## Bulk modulus, minimum optical phonon frequency, transverse speed of sound and Young's modulus of crystals of space group I-4 from calculation

Using the unnamed code, we computed the bulk modulus, minimum optical phonon frequency, transverse speed of sound and Young's modulus of 12 crystals of space group I-4 at the PBEsol level. The results are listed in the table.

| crystal | bulk modulus (GPa) | min. optical phonon at Γ (cm⁻¹) | transverse speed of sound (km/s) | Young's modulus (GPa) |
|---|---|---|---|---|
| ScNbS4 | 10.49 | 64.9 | 1.39 | 13.52 |
| NaGa2AgTe4 | 36.46 | 20.6 | 1.26 | 22.60 |
| LiIn2AgS4 | 48.68 | 51.7 | 1.94 | 43.37 |
| ZnAg2SnS4 | 66.34 | 33.3 | 1.94 | 51.06 |
| AlAgSiS4 | 42.67 | 64.8 | 2.47 | 51.31 |
| AlGaCdSe4 | 36.87 | 62.8 | 2.03 | 51.67 |
| Al5Sb4As | 56.89 | 79.4 | 2.71 | 78.01 |
| Zn4SiSnO8 | 116.20 | 78.2 | 2.46 | 86.14 |
| Al4GaAs5 | 71.69 | 98.3 | 3.16 | 101.50 |
| Zn2SiSnP4 | 81.69 | 89.5 | 3.37 | 117.04 |
| BPO4 | 56.84 | 224.2 | 4.66 | 132.74 |
| HfSi4C5 | 202.40 | 200.3 | 4.53 | 270.45 |

A higher minimum optical phonon frequency is, for most of the crystals, accompanied by a higher transverse speed of sound. This trend is not without exceptions. ScNbS4 has a higher minimum optical phonon frequency than AlGaCdSe4 (64.9 cm⁻¹ against 62.8 cm⁻¹), yet its transverse speed of sound is lower (1.39 km/s against 2.03 km/s).